The values in the table were not taken from experiment but calculated with HSEsol in VASP: they gave the electron affinity, ionisation energy and minimum direct gap of 7 sheets that contain tellurium. The structures used here had first been relaxed with a different method, PBE+D3(BJ).

```json
[
  {"crystal": "Ga4TeSe3", "form": "2 layers", "electron affinity (eV)": 4.011, "ionisation energy (eV)": 5.910, "minimum direct gap (eV)": 1.987},
  {"crystal": "Bi3SbTe6", "form": "single layer", "electron affinity (eV)": 4.378, "ionisation energy (eV)": 5.665, "minimum direct gap (eV)": 1.523},
  {"crystal": "Sb2TeSe2", "form": "3 layers", "electron affinity (eV)": 4.773, "ionisation energy (eV)": 5.339, "minimum direct gap (eV)": 0.566},
  {"crystal": "Bi2Te3", "form": "parallel, Te over a deeper Te", "electron affinity (eV)": 4.474, "ionisation energy (eV)": 5.317, "minimum direct gap (eV)": 0.871},
  {"crystal": "GaTe", "form": "turned 180°, Te over Ga", "electron affinity (eV)": 3.947, "ionisation energy (eV)": 5.303, "minimum direct gap (eV)": 1.933},
  {"crystal": "Sb2Te2O", "form": "2 layers", "electron affinity (eV)": 4.146, "ionisation energy (eV)": 4.929, "minimum direct gap (eV)": 0.800},
  {"crystal": "Sb2Te3", "form": "2 layers", "electron affinity (eV)": 4.090, "ionisation energy (eV)": 4.927, "minimum direct gap (eV)": 0.955}
]
```

Reading down the column, we found the largest electron affinity for Sb2TeSe2 (4.773 eV) and the smallest electron affinity for GaTe (3.947 eV). The table showed a tendency for the electron affinity to be smaller in crystals whose minimum direct gap was larger. For Ga4TeSe3 compared with GaTe, the tendency was reversed. The minimum direct gap was 1.987 eV against 1.933 eV, while the electron affinity was 4.011 eV against 3.947 eV, so Ga4TeSe3 had the larger minimum direct gap and still the larger electron affinity.